Worked example: density of states near the Fermi level and maximum atomic spin moment of crystals that contain vanadium

Using the unnamed code at the r2SCAN level, we computed the density of states near the Fermi level and maximum atomic spin moment of 8 crystals that contain vanadium. The table collects these results.

| crystal | structure | DOS within 0.2 eV of the Fermi level (states/eV per atom) | max. spin moment of an atom (μB) |
|---|---|---|---|
| ZrV | Cmmm | 1.338 | 1.7 |
| VCo2Si | Heusler | 0.618 | 1.2 |
| Nb4VN5 | I4/mmm | 0.465 | 1.5 |
| LaVBN | P4/nmm | 0.437 | 0.8 |
| ZrVGe2 | P4/mmm | 0.434 | 1.4 |
| Ti3V3C4 | P3m1 | 0.398 | 0.7 |
| VAlCo2 | Heusler | 0.309 | 1.1 |
| VSe | NiAs type | 0.090 | 2.6 |

The maximum atomic spin moment ranges from 0.7 μB for Ti3V3C4 to 2.6 μB for VSe. The density of states near the Fermi level does not follow the maximum atomic spin moment in any recognisable way in this set.